Using VASP 6.6.1, I obtained the net spin moment per atom and density of 14 crystals that contain cobalt at the PBE level. These calculated values are listed in the table. The mean atomic mass follows from the formula and does not depend on the calculations.

| crystal | structure | net moment per atom (μB) | mean atomic mass (u) | density (g/cm³) |
|---|---|---|---|---|
| KCoF3 | P4/mmm | 0.0 | 31 | 3.73 |
| CoRuO3 | R3c | 0.4 | 42 | 6.75 |
| Al6CoNi5 | P2/m | 0.0 | 43 | 5.92 |
| SrCoSO | Cmcm | 0.7 | 49 | 4.67 |
| VMnFe2Co2Si2 | P-4m2 | 0.7 | 49 | 7.30 |
| VCo4Mo3Si4 | P-43m | 0.2 | 57 | 6.79 |
| Mn3Co5 | Im-3m | 2.1 | 57 | 8.22 |
| K2FeCoSe4 | C2 | 0.1 | 64 | 3.85 |
| FeCo3Ni3Ru | Pmm2 | 1.3 | 64 | 9.27 |
| Co5Ru | P2/m | 1.4 | 66 | 9.55 |
| Sc4Fe3CoRh4 | P2/m | 0.7 | 68 | 7.34 |
| MnCo2WP2 | Pmn2_1 | 0.6 | 70 | 9.81 |
| FeCoPd2 | I-4m2 | 1.3 | 82 | 10.03 |
| FeCoNi2PdPt3 | Pmm2 | 1.0 | 115 | 14.15 |

I find the highest density for FeCoNi2PdPt3 (14.15 g/cm³) and the lowest density for KCoF3 (3.73 g/cm³). As a rule, though not without exception, a crystal with a higher mean atomic mass also has a higher density here. An exception is K2FeCoSe4: its mean atomic mass of 64 u is higher than that of VMnFe2Co2Si2 (49 u), but its density is lower, 3.85 g/cm³ compared with 7.30 g/cm³. Although its atoms are heavier, K2FeCoSe4 is the less dense of the two. The reason is that they take up more room, with a volume per atom of 27.447 Å³ against 11.137 Å³ for VMnFe2Co2Si2. I find a mean density of 9.78 g/cm³ for the 3 crystals that contain nickel, and of 7.09 g/cm³ for the rest. I note that such calculations cannot tell whether each of these crystals can actually be made, and some exist only as hypothetical structures.